Elastic constant C44 and formation energy for crystals of two elements

Each row is one of 7 crystals of two elements. The columns hold elastic constant C44 and formation energy. The values come from PET-MAD-S 1.6 calculations run in UPET.

| crystal | structure | C44 (GPa) | formation energy (eV/atom) |
|---|---|---|---|
| W2Mo5 | R-3m | 100.89 | -0.0011 |
| Ta3W5 | Im-3m | 85.05 | -0.0792 |
| LiAl | Fd-3m | 58.57 | -0.1898 |
| Hf3Ru2 | P6_3/m | 33.18 | -0.2563 |
| CaAl2 | P6/mmm | 45.76 | -0.2776 |
| ZrC | zinc blende | 66.56 | -0.4348 |
| PbTe | rock salt | 9.90 | -0.5276 |

The formation energy ranges from -0.5276 eV/atom for PbTe to -0.0011 eV/atom for W2Mo5. The elastic constants C44 mostly follow the formation energies. A crystal with a higher formation energy usually has a higher elastic constant C44. Compare Hf3Ru2 with ZrC. The formation energy of Hf3Ru2, -0.2563 eV/atom, is higher than the -0.4348 eV/atom of ZrC. The elastic constant C44 of Hf3Ru2, 33.18 GPa, is lower than the 66.56 GPa of ZrC. This goes against the tendency.